Listed below are 7 crystals that contain arsenic together with their Poisson's ratio, elastic constant C33, density and elastic constant C13. These values were obtained from PBE calculations in SIESTA. With PBE, volumes generally come out slightly too large, which makes the densities slightly too low.

```
crystal          Poisson's ratio  C33 (GPa)  density (g/cm³)  C13 (GPa)
FeAgAs (P4/nmm)             0.35     177.81            8.351      80.78
CdPbAs2 (P-4m2)             0.34      55.66            6.256      38.18
AlInAs2 (R3m)               0.27     114.91            4.538      30.62
Al2AsP (R3m)                0.25     147.50            2.952      35.99
GaAlAs2 (P3m1)              0.25     140.01            4.252      27.94
GaAs (wurtzite)             0.23     127.60            4.952      19.81
Mg2AsH (P4/mmm)             0.23     145.55            3.063      15.10
```

The data indicate that Poisson's ratio and elastic constant C13 tend to increase together. A higher Poisson's ratio is mostly accompanied by a higher elastic constant C13. The tendency is not followed by AlInAs2 and Al2AsP. Here AlInAs2 has the higher Poisson's ratio, 0.27 compared with 0.25, while its elastic constant C13 of 30.62 GPa is lower than the value of 35.99 GPa for Al2AsP.